### Band gaps of crystals of space group Fm-3m

10 crystals of space group Fm-3m with their band gaps, calculated with HSE06@PBE in GPAW 26.7.0. Structures were relaxed beforehand with r2SCAN. Mean atomic mass follows from the formula, not from the calculations.

| crystal | mean atomic mass (u) | band gap (eV) |
|---|---|---|
| ZrGe2SnO6 | 45.1 | 3.01 |
| Tl3SbBr6 | 121.4 | 1.29 |
| Cs2KSbI6 | 118.8 | 2.97 |
| K3InF6 | 34.6 | 7.34 |
| Ba2ZrHfO6 | 64.0 | 5.18 |
| Cs2HfI6 | 134.0 | 3.29 |
| Rb2KInF6 | 43.9 | 7.51 |
| Cs2LiBiCl6 | 69.4 | 4.51 |
| RbK2SbCl6 | 49.8 | 4.08 |
| Tl2TeI6 | 144.2 | 1.77 |

Rb2KInF6 tops the table in band gap with 7.51 eV, and Tl3SbBr6 comes last with 1.29 eV. Where mean atomic mass is higher, band gap is mostly smaller. Against the trend, Cs2LiBiCl6 has a higher mean atomic mass than ZrGe2SnO6, 69.4 u against 45.1 u, while its band gap of 4.51 eV is larger than the 3.01 eV of ZrGe2SnO6. Likewise, Cs2HfI6 has a higher mean atomic mass than Cs2KSbI6 (134.0 u against 118.8 u) but a larger band gap (3.29 eV against 2.97 eV). Averaged over the 4 crystals that contain potassium, band gap is 5.47 eV. The remaining crystals average 3.17 eV.

The calculations leave open whether every crystal here can be made. Some are known only on paper.